For 14 crystals that contain tellurium we calculated the formation energy and density with PET-MAD-S 1.6, using UPET. The results are collected in the table below.

| crystal | structure | formation energy (eV/atom) | density (g/cm³) |
|---|---|---|---|
| Rb2YTe2F | Cmmm | -1.850 | 4.4 |
| KYTe2 | R-3m | -1.709 | 4.5 |
| YTe | NiAs type | -1.547 | 6.0 |
| Cs2TeI4Cl2 | I4/mmm | -1.246 | 4.3 |
| ScCuTe2 | I-42d | -0.761 | 5.0 |
| Cd3TeSeS | Cm | -0.707 | 5.4 |
| MoTeS | F-43m | -0.655 | 6.3 |
| Pb8Te4Se3S | I4/mmm | -0.559 | 7.9 |
| CaGa2GeTe | P6_3mc | -0.544 | 4.8 |
| Zn2CdHgTe4 | Cm | -0.477 | 6.2 |
| CdPbTe2 | P3m1 | -0.424 | 5.8 |
| PdBiTe | P2_13 | -0.367 | 9.6 |
| Sn3Te2Se | C2/m | -0.319 | 6.2 |
| Sn2Bi2Te5 | Cm | -0.250 | 6.7 |

The formation energy spans a range from -1.850 eV/atom for Rb2YTe2F up to -0.250 eV/atom for Sn2Bi2Te5. Sorting by density and by formation energy gives broadly similar orders, since crystals with a higher density tend to have a higher formation energy. When YTe and CaGa2GeTe are compared, the tendency is reversed: YTe has the higher density, 6.0 g/cm³ against 4.8 g/cm³, yet its formation energy is lower, -1.547 eV/atom against -0.544 eV/atom.